## Table of formation energy, density and volume per atom for crystals that contain indium

I used GPAW 26.7.0 with PBE to calculate the formation energy, density and volume per atom of 15 crystals that contain indium. The table collects the results. With PBE, I expect the volumes to be slightly too large and the densities accordingly slightly too low.

\begin{tabular}{lrrrr}
\hline
crystal & structure & formation energy (eV/atom) & density (g/cm³) & volume per atom (Å³) \\
\hline
In2AuSn2 & C2/c & -0.1045 & 8.5 & 25.80 \\
CaInAs & P-62m & -0.5697 & 4.9 & 26.04 \\
InTlCu2Se2S2 & P-4 & -0.3546 & 5.7 & 24.20 \\
In2TeS & Pmn2\_1 & -0.3745 & 5.2 & 30.81 \\
AlIn3SbAsP2 & Ima2 & -0.2505 & 4.7 & 27.85 \\
In2O3 & Ia-3 & -1.5668 & 6.8 & 13.54 \\
Sc3GaIn2N6 & P3m1 & -0.8465 & 4.9 & 14.50 \\
AlInBiAs & R3m & -0.1264 & 5.7 & 31.20 \\
Lu2Al2InAs & Amm2 & -0.4773 & 7.7 & 21.29 \\
InBSb2 & P-4m2 & 0.3737 & 5.8 & 26.23 \\
InF3 & R-3c & -2.4940 & 4.6 & 15.50 \\
In3AsP2 & I-4m2 & -0.2497 & 4.9 & 27.28 \\
AlIn2Sb2As & Cm & -0.1719 & 5.0 & 31.67 \\
TaInCoRu & P4mm & -0.1898 & 12.0 & 15.71 \\
YAl2InO6 & R3 & -2.6277 & 5.2 & 11.24 \\
\hline
\end{tabular}

The formation energy ranges from -2.6277 eV/atom for YAl2InO6 to 0.3737 eV/atom for InBSb2. I find that a higher formation energy usually goes with a larger volume per atom here. I note In2AuSn2 and In2TeS as one departure from the rule. The formation energy of In2AuSn2 (-0.1045 eV/atom) is higher than that of In2TeS (-0.3745 eV/atom), and still its volume per atom, 25.80 Å³, is smaller than 30.81 Å³. I find another exception in TaInCoRu versus CaInAs. The formation energy is higher for TaInCoRu, -0.1898 eV/atom against -0.5697 eV/atom, but the volume per atom of TaInCoRu (15.71 Å³) is smaller than that of CaInAs (26.04 Å³). A mean formation energy of -0.0162 eV/atom is found for the 3 crystals that contain antimony, against -0.8318 eV/atom for the remaining ones.